**Maximum atomic spin moment and elastic constant C12 of crystals of four elements**

This table covers 6 crystals of four elements. The columns give maximum atomic spin moment and elastic constant C12, calculated with LDA in the unnamed plane-wave code. These calculations do not show whether all of these crystals can be made. Some exist only on paper.

```
crystal	max. spin moment of an atom (μB)	C12 (GPa)
MnCoRhGe (F-43m)	3.26	206
La2MnCoO6 (Fm-3m)	2.49	145
La2MnRuO6 (Fm-3m)	2.21	128
Mn6ZnGeC2 (P4/mmm)	1.36	115
La2MnFeO6 (Fm-3m)	2.45	97
CaCoNiSn2 (I-4m2)	0.47	56
```

MnCoRhGe has the highest elastic constant C12 in the table, 206 GPa. The lowest elastic constant C12 belongs to CaCoNiSn2, with 56 GPa. Crystals with a higher elastic constant C12 mostly have a larger maximum atomic spin moment as well. La2MnRuO6 and La2MnFeO6 break the trend. The elastic constant C12 is higher for La2MnRuO6 (128 GPa) than for La2MnFeO6 (97 GPa). The maximum atomic spin moment is smaller for La2MnRuO6 (2.21 μB) than for La2MnFeO6 (2.45 μB).